Sheets that contain tungsten: mean nearest-neighbour distance and effective hole mass

The 6 sheets that contain tungsten in the table below are compared by their mean nearest-neighbour distance and effective hole mass. Every entry is a calculated value, obtained with r2SCAN+rVV10 as implemented in the unnamed plane-wave code.

| crystal | form | mean nearest-neighbour distance (Å) | hole mass (mₑ) |
|---|---|---|---|
| Ag2WSe4 | 2 layers | 2.4371 | 0.55 |
| WMoO6 | single layer | 1.7670 | 1.15 |
| WS2 | 4 layers | 2.4066 | 0.72 |
| WMoTe4 | 2 layers | 2.7201 | 0.50 |
| WTe2 | 3 layers | 2.7220 | 0.38 |
| W4S3O5 | 2 layers | 2.1132 | 0.82 |

Among these crystals, WTe2 has the largest mean nearest-neighbour distance, at 2.7220 Å, and WMoO6 the smallest, at 1.7670 Å. Whichever crystal stands first by mean nearest-neighbour distance stands last by effective hole mass, and so on throughout the table.